### Results for crystals of two elements: shear modulus, Poisson's ratio and bulk modulus

VASP 6.6.1 was used with PBEsol to calculate the shear modulus, Poisson's ratio and bulk modulus of 16 crystals of two elements. The table gives the results.

```
crystal   structure  shear modulus (GPa)  Poisson's ratio  bulk modulus (GPa)
W3Si          Pm-3n                  150             0.29              298.97
AlOs      CsCl type                  130             0.28              255.95
ScN       NiAs type                  129             0.23              198.51
ZrPd3    Cu3Au type                   90             0.30              197.27
Zn3W     Cu3Au type                   87             0.28              169.06
FeAs4          C2/c                   76             0.22              112.41
Cu2Ru          Immm                   65             0.36              212.57
Nb3W           P2/m                   45             0.40              214.67
TiGe      rock salt                   30             0.39              120.59
TiTa2          Cmcm                   29             0.42              172.76
YTe       rock salt                   25             0.34               68.99
SnS            Pnma                   25             0.24               38.47
ZnTe       wurtzite                   24             0.30               50.41
AlSb      NiAs type                   21             0.36               66.61
WS3          P4/ncc                   21             0.22               30.30
HgTe      NiAs type                   13             0.39               56.85
```

The bulk modulus is highest for W3Si and lowest for WS3. The values are 298.97 GPa and 30.30 GPa. Crystals with a higher bulk modulus mostly have a higher shear modulus as well. Nb3W and ZrPd3 break the tendency. With 214.67 GPa, the bulk modulus of Nb3W is higher than the 197.27 GPa of ZrPd3. Its shear modulus, 45 GPa, is lower than the 90 GPa of ZrPd3. Another counterexample is TiTa2 compared with FeAs4. TiTa2 has the higher bulk modulus (172.76 GPa vs. 112.41 GPa). Its shear modulus is lower (29 GPa vs. 76 GPa).